Calculated entropy at 298 K, Debye temperature and elastic constant C33 for crystals that contain aluminium

Below are 18 crystals that contain aluminium. Their entropy at 298 K, Debye temperature and elastic constant C33 come from calculations with PBEsol, run in Quantum ESPRESSO. The mean atomic mass is not a calculated result. It follows directly from the formula of each crystal.

| crystal | structure | entropy at 298 K (J/(K·mol of atoms)) | elastic Debye temperature (K) | mean atomic mass (u) | C33 (GPa) |
|---|---|---|---|---|---|
| AlBN2 | P-4m2 | 7.50 | 1193 | 16 | 515.7 |
| AlB2 | P6/mmm | 11.97 | 1046 | 16 | 397.5 |
| GaAlN2 | I-42d | 13.48 | 724 | 31 | 280.9 |
| Sc2AlN3 | P-3m1 | 14.00 | 925 | 26 | 485.4 |
| ScAlGaN3 | P3m1 | 15.72 | 814 | 31 | 505.5 |
| AlPO4 | I-4 | 16.23 | 408 | 20 | 60.2 |
| AlCuO2 | R-3m | 16.23 | 624 | 31 | 583.4 |
| YScAlN3 | P3m1 | 16.74 | 731 | 34 | 428.7 |
| Al5Mo | P6_322 | 23.00 | 647 | 38 | 285.1 |
| Al3As2N | I-4m2 | 23.24 | 446 | 41 | 111.0 |
| BaAlSiH | P3m1 | 23.95 | 389 | 48 | 64.5 |
| AlNi | CsCl type | 25.73 | 526 | 43 | 350.7 |
| AlCl3 | R-3c | 27.90 | 424 | 33 | 108.4 |
| Al2Se3 | R-3c | 29.96 | 359 | 58 | 144.6 |
| GaAlSb2 | P-4m2 | 35.94 | 269 | 85 | 81.2 |
| AlPt5P | P4/mmm | 36.28 | 308 | 148 | 385.2 |
| Al2CdTe4 | I-4 | 40.59 | 194 | 97 | 45.7 |
| AlAgTe2 | I-42d | 41.48 | 193 | 98 | 62.4 |

The entropy at 298 K and the mean atomic mass tend to move together. A crystal with a higher entropy at 298 K usually has a higher mean atomic mass as well. The tendency does not hold everywhere. Take AlPO4 and GaAlN2. The entropy at 298 K of AlPO4 is 16.23 J/(K·mol of atoms) and that of GaAlN2 is 13.48 J/(K·mol of atoms), so AlPO4 has the higher entropy at 298 K. Even so, the mean atomic mass of AlPO4 is lower than that of GaAlN2, 20 u compared with 31 u. Likewise, compare AlCl3 with Al3As2N. The entropy at 298 K is higher for AlCl3, at 27.90 J/(K·mol of atoms) rather than 23.24 J/(K·mol of atoms). The mean atomic mass does not follow this order. It is lower for AlCl3, 33 u against 41 u. For the entropy at 298 K, a mean of 15.11 J/(K·mol of atoms) holds for the 6 crystals that contain nitrogen, and a mean of 27.44 J/(K·mol of atoms) for the others.